For 9 crystals of space group Cm, the volume per atom, band gap, formation energy and bulk modulus below were calculated with PBEsol in GPAW 26.7.0.

| crystal | volume per atom (Å³) | band gap (eV) | formation energy (eV/atom) | bulk modulus (GPa) |
|---|---|---|---|---|
| Li2Ga2Se3S | 22.2 | 0.00 | −0.782 | 39.4 |
| WMo2C3 | 10.2 | 0.00 | −0.232 | 384.4 |
| In3SbAsP | 29.0 | 0.00 | −0.151 | 55.0 |
| Mg6BiAs3 | 22.8 | 0.40 | −0.490 | 48.4 |
| Ge3Te2S | 23.7 | 0.43 | −0.150 | 45.6 |
| Ba2AlGaSi2H2 | 20.3 | 0.47 | −0.469 | 53.0 |
| Ca2Mg3CdSb4 | 27.7 | 0.59 | −0.663 | 43.9 |
| Zn5HgTe6 | 28.7 | 0.87 | −0.359 | 49.6 |
| Rb2KNaS6 | 26.2 | 1.24 | −0.794 | 19.4 |

The bulk modulus is highest for WMo2C3 (384.4 GPa) and lowest for Rb2KNaS6 (19.4 GPa). The bulk modulus tends to be higher where the formation energy is higher. Compare Ge3Te2S and Ba2AlGaSi2H2: the formation energy is −0.150 eV/atom against −0.469 eV/atom, the bulk modulus 45.6 GPa against 53.0 GPa, so Ge3Te2S combines a higher formation energy with a bulk modulus that is lower.